For 12 films that contain molybdenum, we calculated surface energy and mean nearest-neighbour distance with PET-OMat-S as implemented in UPET, and the results are collected below.

| crystal | crystal structure | film | surface energy (J/m²) | mean nearest-neighbour distance (Å) |
|---|---|---|---|---|
| NbMo(110) | CsCl type | 13.7 Å | 2.53 | 2.752 |
| FeMoSi2(100) | P2_1 | 9.3 Å | 2.58 | 2.351 |
| WMoSi2Ge2(110) | C2/m | 9.1 Å | 1.71 | 2.595 |
| VNi4Mo(100) | C2/m | 6.3 Å | 2.35 | 2.502 |
| WMo(110) | Cmme | 9.0 Å | 3.16 | 2.597 |
| NbMoAs4(100) | C2/m | 4.2 Å | 0.43 | 2.678 |
| Ta2NbWMo2(010) | Cmm2 | 4.6 Å | 2.48 | 2.669 |
| NbCr2MoN2(110) | P4mm | 8.5 Å | 1.57 | 2.008 |
| IrMo(110) | Pmma | 5.9 Å | 2.97 | 2.628 |
| MoSiC2(11-20) | P6_3mc | 4.7 Å | 1.88 | 1.874 |
| Mo2N(10-11) | R-3m | 9.8 Å | 2.09 | 2.098 |
| WMoSb2(11-20) | P-6m2 | 5.4 Å | 0.49 | 2.608 |

The mean nearest-neighbour distance runs from 1.874 Å for MoSiC2(11-20) up to 2.752 Å for NbMo(110). Knowing the mean nearest-neighbour distance of a crystal here tells you little about its surface energy. For NbMoAs4(100) the mean nearest-neighbour distance is 2.678 Å, for Ta2NbWMo2(010) it is 2.669 Å, which is nearly the same. The surface energy, however, is 0.43 J/m² for NbMoAs4(100) and 2.48 J/m² for Ta2NbWMo2(010).